The table lists the net spin moment per atom and density of states near the Fermi level of 11 crystals that contain nickel, calculated with r2SCAN in the unnamed code.

| crystal | net moment per atom (μB) | DOS within 0.2 eV of the Fermi level (states/eV per atom) |
|---|---|---|
| Al2CoNi (P4/mmm) | 0.26 | 0.52 |
| TiAl2Ni (I4/mmm) | 0.49 | 0.64 |
| In3Ni4Au (P-6m2) | 0.30 | 0.61 |
| CoNi (CsCl type) | 1.34 | 1.12 |
| FeNiSb (half-Heusler) | 1.32 | 1.18 |
| NiMoO3 (R-3) | 0.20 | 0.30 |
| Al2FeNi5 (I4/mmm) | 0.52 | 0.49 |
| MgCd2NiO4 (P3m1) | 0.26 | 0.22 |
| LaNiO3 (R-3c) | 0.20 | 0.12 |
| NiRuGe (P4/nmm) | 0.55 | 0.52 |
| Ni3Ag4Rh (R3m) | 0.32 | 0.77 |

The density of states near the Fermi level is highest for FeNiSb and lowest for LaNiO3, at 1.18 states/eV per atom and 0.12 states/eV per atom. Density of states near the Fermi level and net spin moment per atom tend to rise together, with a higher density of states near the Fermi level mostly paired with a larger net spin moment per atom. Compare In3Ni4Au with Al2FeNi5: density of states near the Fermi level 0.61 states/eV per atom against 0.49 states/eV per atom, net spin moment per atom 0.30 μB against 0.52 μB. The density of states near the Fermi level of In3Ni4Au is higher, and still its net spin moment per atom is smaller. Averaged over the 3 crystals that contain oxygen, the density of states near the Fermi level is 0.21 states/eV per atom, against 0.73 states/eV per atom for the others.